### Calculated Young's modulus and elastic constant C44 of crystals of three elements

For 11 crystals of three elements, the table gives the Young's modulus and elastic constant C44 as MACE-MPA-0 calculations in MACE 0.3.16 yield them.

```
crystal   structure  Young's modulus (GPa)  C44 (GPa)
Fe2CoPt        P4mm                  206.1        111
Nb5CN4        P-6m2                  372.5        100
GdRu3Si2     P6/mmm                  164.7         77
TaCo6Ge6     P6/mmm                  213.7         64
YTaMo4        F-43m                  138.9         57
Fe4CoNi3        R3m                  125.9         43
Th2AlAu3      P-6m2                   92.2         34
CdGeN2         P3m1                  105.7         30
LaCeBr6         P-6                   35.1         23
Li6NiCl8      Fm-3m                   45.3         20
Cd2TeSe        P3m1                   33.9         10
```

Crystals with a higher Young's modulus tend to have a higher elastic constant C44 as well. One exception involves Nb5CN4 and Fe2CoPt. Although Nb5CN4 has the higher Young's modulus, with 372.5 GPa against 206.1 GPa, its elastic constant C44 of 100 GPa is lower than that of Fe2CoPt, 111 GPa. Cd2TeSe has the lowest Young's modulus of the set and Nb5CN4 the highest, with 33.9 GPa and 372.5 GPa.